# Crystals that contain nickel, longitudinal speed of sound, transverse speed of sound, Poisson's ratio and mean nearest-neighbour distance from calculation

The table lists the calculated longitudinal speed of sound, transverse speed of sound, Poisson's ratio and mean nearest-neighbour distance of 9 crystals that contain nickel, obtained with EAM in LAMMPS 22 Jul 2025.

```json
[
  {"crystal": "NiCu7Ag2Pt2 (Pmm2)", "longitudinal speed of sound (km/s)": 3.78, "transverse speed of sound (km/s)": 1.77, "Poisson's ratio": 0.3608, "mean nearest-neighbour distance (Å)": 2.5698},
  {"crystal": "NiPd2Pt (Pmm2)", "longitudinal speed of sound (km/s)": 4.61, "transverse speed of sound (km/s)": 2.04, "Poisson's ratio": 0.3783, "mean nearest-neighbour distance (Å)": 2.6413},
  {"crystal": "Ni2PdPt (R3m)", "longitudinal speed of sound (km/s)": 4.44, "transverse speed of sound (km/s)": 2.08, "Poisson's ratio": 0.3591, "mean nearest-neighbour distance (Å)": 2.5429},
  {"crystal": "CoNiPdPt (Pm)", "longitudinal speed of sound (km/s)": 4.62, "transverse speed of sound (km/s)": 2.10, "Poisson's ratio": 0.3690, "mean nearest-neighbour distance (Å)": 2.6016},
  {"crystal": "Fe2Ni6Pd3Pt (Pmm2)", "longitudinal speed of sound (km/s)": 4.59, "transverse speed of sound (km/s)": 2.17, "Poisson's ratio": 0.3563, "mean nearest-neighbour distance (Å)": 2.5516},
  {"crystal": "Fe3CoNi5Pd3 (Pmm2)", "longitudinal speed of sound (km/s)": 4.83, "transverse speed of sound (km/s)": 2.34, "Poisson's ratio": 0.3456, "mean nearest-neighbour distance (Å)": 2.5482},
  {"crystal": "Fe2Ni5Pd (I4/mmm)", "longitudinal speed of sound (km/s)": 5.04, "transverse speed of sound (km/s)": 2.60, "Poisson's ratio": 0.3183, "mean nearest-neighbour distance (Å)": 2.5479},
  {"crystal": "Co3NiCu4 (Pm)", "longitudinal speed of sound (km/s)": 5.06, "transverse speed of sound (km/s)": 2.69, "Poisson's ratio": 0.3017, "mean nearest-neighbour distance (Å)": 2.5015},
  {"crystal": "CoNi2Cu (Cmmm)", "longitudinal speed of sound (km/s)": 5.49, "transverse speed of sound (km/s)": 2.91, "Poisson's ratio": 0.3043, "mean nearest-neighbour distance (Å)": 2.5050}
]
```

Crystals with a larger mean nearest-neighbour distance generally have a higher Poisson's ratio. Fe3CoNi5Pd3 departs from this: its mean nearest-neighbour distance is larger than that of Ni2PdPt (2.5482 Å against 2.5429 Å), yet its Poisson's ratio is lower (0.3456 against 0.3591). The mean nearest-neighbour distance ranges from 2.5015 Å for Co3NiCu4 to 2.6413 Å for NiPd2Pt.